## Table of Drude plasma energy and density for crystals that contain rhodium

Below are calculated values of Drude plasma energy and density for 11 crystals that contain rhodium. All calculations used PBEsol in VASP.

| crystal | structure | Drude plasma energy (eV) | density (g/cm³) |
|---|---|---|---|
| LaRh2 | cubic Laves | 3.56 | 10.5 |
| YRh2Si2 | I4/mmm | 4.28 | 7.3 |
| Al2CuRh3 | P4/mmm | 4.97 | 9.1 |
| Ni2RhMo | P3m1 | 5.03 | 10.4 |
| Al3Cu2Rh | P4/mmm | 5.77 | 6.6 |
| Al4CuRh | I422 | 6.29 | 5.1 |
| CoRhRu2 | Pmm2 | 6.34 | 11.9 |
| CoRh | R-3m | 7.68 | 11.0 |
| RhIr | Pmmm | 9.11 | 17.8 |
| RhRu3 | R-3m | 9.15 | 12.6 |
| RhRu | P4/mmm | 9.65 | 12.7 |

The density and the Drude plasma energy tend to rise together. Where the density is higher, the Drude plasma energy is mostly higher. The tendency does not hold for LaRh2 and Al4CuRh. Although LaRh2 has the higher density, 10.5 g/cm³ against 5.1 g/cm³, its Drude plasma energy of 3.56 eV is lower than the 6.29 eV of Al4CuRh. Averaged over the 3 crystals that contain ruthenium, the Drude plasma energy is 8.38 eV. Over the remaining crystals it is 5.84 eV. Of all entries, RhRu has the highest Drude plasma energy (9.65 eV). The lowest belongs to LaRh2 (3.56 eV).